This section collects the minimum optical phonon frequency, Young's modulus and elastic constant C33 of 12 crystals of three elements. Every value was obtained from PET-OMAD-S calculations carried out in UPET.

<table>
<tr><th>crystal</th><th>min. optical phonon at Γ (cm⁻¹)</th><th>Young's modulus (GPa)</th><th>C33 (GPa)</th></tr>
<tr><td>MgHgTe2 (I-42d)</td><td>12.74</td><td>23</td><td>42.99</td></tr>
<tr><td>Tl3I2Br (P4/mmm)</td><td>13.88</td><td>23</td><td>37.29</td></tr>
<tr><td>K4PCl (R-3m)</td><td>59.48</td><td>14</td><td>9.56</td></tr>
<tr><td>InSbTe2 (R-3m)</td><td>63.72</td><td>45</td><td>39.77</td></tr>
<tr><td>SiSn2C5 (R3m)</td><td>66.98</td><td>122</td><td>350.38</td></tr>
<tr><td>Li6AsP (P4/mmm)</td><td>75.38</td><td>41</td><td>50.61</td></tr>
<tr><td>BiPO4 (I4_1/a)</td><td>77.16</td><td>102</td><td>186.79</td></tr>
<tr><td>AlGa3P4 (P-4m2)</td><td>81.67</td><td>111</td><td>119.38</td></tr>
<tr><td>Al3InP4 (I-42m)</td><td>95.13</td><td>98</td><td>111.20</td></tr>
<tr><td>TiWC (I-4m2)</td><td>114.46</td><td>235</td><td>229.99</td></tr>
<tr><td>TiRu2Mo (P4/mmm)</td><td>137.85</td><td>275</td><td>355.86</td></tr>
<tr><td>HfTi2C3 (I4/mmm)</td><td>166.10</td><td>400</td><td>532.73</td></tr>
</table>

Of the crystals listed, HfTi2C3 has the highest Young's modulus (400 GPa), while the lowest Young's modulus belongs to K4PCl (14 GPa). In these crystals, a higher Young's modulus generally goes along with a higher elastic constant C33. Comparing InSbTe2 with MgHgTe2 shows a departure from the tendency: InSbTe2 has the higher Young's modulus (45 GPa versus 23 GPa) but the lower elastic constant C33 (39.77 GPa versus 42.99 GPa).